### Crystals of space group R3m: band gaps

The rows hold 9 crystals of space group R3m. Their band gaps are calculated values, obtained with r2SCAN+D4 in VASP. The geometries come from an earlier relaxation with PBEsol. The mean atomic mass is not a calculated result. It follows from the formula.

| crystal | mean atomic mass (u) | band gap (eV) |
|---|---|---|
| CaLi4MgSi2 | 18.54 | 0.00 |
| Mg3Al2O6 | 20.26 | 4.41 |
| Al2PN | 24.74 | 0.00 |
| Al4AsP3 | 34.47 | 1.60 |
| AlInCdO4 | 45.46 | 1.53 |
| Al2SbP | 51.67 | 0.62 |
| Zn5TeS4 | 58.27 | 0.67 |
| AlGa4Sb5 | 91.47 | 0.59 |
| Ag3Au3Sb2 | 144.75 | 0.00 |

In this table the mean atomic mass neither rises nor falls with the band gap in any clear way. Of the crystals, 6 contain aluminium. Their mean band gap is 1.46 eV, against 0.22 eV for the others.